### Mean nearest-neighbour distance, ionisation energy, band gap and electron affinity for a set of films that contain aluminium

We calculated the mean nearest-neighbour distance, ionisation energy, band gap and electron affinity for 17 films that contain aluminium and collected the results in the table below. The method was PBE, and the program was VASP.

| crystal | crystal structure | film | mean nearest-neighbour distance (Å) | ionisation energy (eV) | band gap (eV) | electron affinity (eV) |
|---|---|---|---|---|---|---|
| LiAlO2(11-20) | R-3m | 9.8 Å | 1.90 | 5.8 | 3.50 | 2.30 |
| AlN(10-10) | – | 14 Å, Al at the surface | 1.86 | 5.6 | 2.68 | 2.95 |
| Al3Ga2As2P3(100) | Imm2 | 4.0 Å | 2.33 | 5.7 | 2.04 | 3.65 |
| AlAs(110) | zinc blende | 4.1 Å | 2.41 | 5.6 | 1.95 | 3.69 |
| AlGa3As2P2(010) | Cm | 4.0 Å | 2.35 | 5.5 | 1.83 | 3.67 |
| AlGa4P5(100) | I-4 | 17.4 Å | 2.38 | 4.6 | 1.19 | 3.45 |
| Al3AsP2(100) | Imm2 | 11.8 Å | 2.38 | 5.6 | 1.18 | 4.40 |
| Al4SbAsP2(010) | Cm | 8.1 Å | 2.41 | 5.3 | 1.11 | 4.22 |
| AlGa2As2P(010) | Imm2 | 18.0 Å | 2.42 | 5.1 | 0.97 | 4.15 |
| Al4SbAs2P(11-20) | R3m | 8.2 Å | 2.45 | 5.2 | 0.96 | 4.20 |
| Al3Ga2InSb6(100) | C2 | 13.3 Å | 2.70 | 4.7 | 0.72 | 3.97 |
| Al4Ga2Sb3As3(100) | – | 8 Å, Sb at the surface | 2.50 | 4.6 | 0.59 | 4.03 |
| Al3GaSb3As(11-20) | R3m | 10.8 Å | 2.60 | 4.8 | 0.58 | 4.24 |
| AlGaInP3(010) | Imm2 | 6.0 Å | 2.41 | 5.3 | 0.49 | 4.84 |
| Al5Ga5In5Sb6As9(010) | – | 10 Å, Sb at the surface | 2.54 | 4.4 | 0.28 | 4.08 |
| AlGaBiAs(11-20) | R3m | 10.8 Å | 2.55 | 4.5 | 0.25 | 4.20 |
| Al2GaInN4(100) | I-4 | 6.9 Å | 1.87 | 4.8 | 0.19 | 4.57 |

The electron affinity and the band gap tended to move in opposite directions. Crystals whose electron affinity was larger mostly had a band gap that was smaller. Not all crystals followed this. Compared with Al5Ga5In5Sb6As9(010), Al3AsP2(100) had a larger electron affinity, 4.40 eV against 4.08 eV, and still a larger band gap, 1.18 eV against 0.28 eV. Among the crystals, 4 contain indium. Their mean electron affinity was 4.37 eV, while the others had a mean electron affinity of 3.78 eV.